### Calculated minimum direct gap and effective electron mass of crystals of space group R3

The table below lists the calculated minimum direct gap and effective electron mass of 6 crystals of space group R3, obtained with WC in SIESTA. The geometries were taken from an earlier relaxation carried out with r2SCAN. The mean atomic mass in the table requires no calculation, since it follows from the formula.

```
crystal     minimum direct gap (eV)  electron mass (mₑ)  mean atomic mass (u)
ZnCdSiGeO6                     2.64               0.249                  37.4
Y2GaInO6                       2.89               0.335                  45.8
Al5BN6                         4.55               0.354                  19.1
LuScAlInO6                     3.58               0.414                  45.8
LaLuScAlO6                     3.76               0.649                  48.2
LuYScAlO6                      4.40               1.951                  43.2
```

- Broadly, crystals with a larger effective electron mass also tend to have a larger minimum direct gap.
- LaLuScAlO6 does not fit this tendency: its effective electron mass is larger than that of Al5BN6 (0.649 mₑ against 0.354 mₑ), yet its minimum direct gap is smaller (3.76 eV against 4.55 eV).
- The minimum direct gap spans from 2.64 eV for ZnCdSiGeO6 up to 4.55 eV for Al5BN6.